Table of Fermi velocity and density of states near the Fermi level: crystals of space group P-6m2

The table gives Fermi velocity and density of states near the Fermi level for 8 crystals of space group P-6m2, calculated with BLYP in Quantum ESPRESSO. Before these calculations, each structure was relaxed using PBEsol. Mean atomic mass is not a calculated result. It follows from the formula.

\begin{tabular}{lrrr}
\hline
crystal & mean Fermi velocity (×10⁵ m/s) & DOS within 0.2 eV of the Fermi level (states/eV per atom) & mean atomic mass (u) \\
\hline
SrAlSn & 6.38 & 0.390 & 77.77 \\
SrAlSi & 5.64 & 0.406 & 47.56 \\
SrAlGe & 5.84 & 0.410 & 62.41 \\
SrAlGa & 4.58 & 0.513 & 61.44 \\
CuRu3 & 5.19 & 0.733 & 91.69 \\
Co3Cu & 2.89 & 0.961 & 60.09 \\
CuPt3 & 4.60 & 1.037 & 162.20 \\
Ni3Cu & 2.19 & 1.471 & 59.91 \\
\hline
\end{tabular}

Ni3Cu has the highest density of states near the Fermi level in the table, at 1.471 states/eV per atom, and SrAlSn the lowest, at 0.390 states/eV per atom. As a rule, though with exceptions, a crystal with a higher Fermi velocity here has a lower density of states near the Fermi level. Not every pair follows the tendency. SrAlGe has a higher Fermi velocity than SrAlSi (5.84 ×10⁵ m/s and 5.64 ×10⁵ m/s), but its density of states near the Fermi level is higher (0.410 states/eV per atom and 0.406 states/eV per atom). SrAlGa and CuPt3 have nearly the same Fermi velocity (4.58 ×10⁵ m/s and 4.60 ×10⁵ m/s) but clearly different density of states near the Fermi level: 0.513 states/eV per atom against 1.037 states/eV per atom.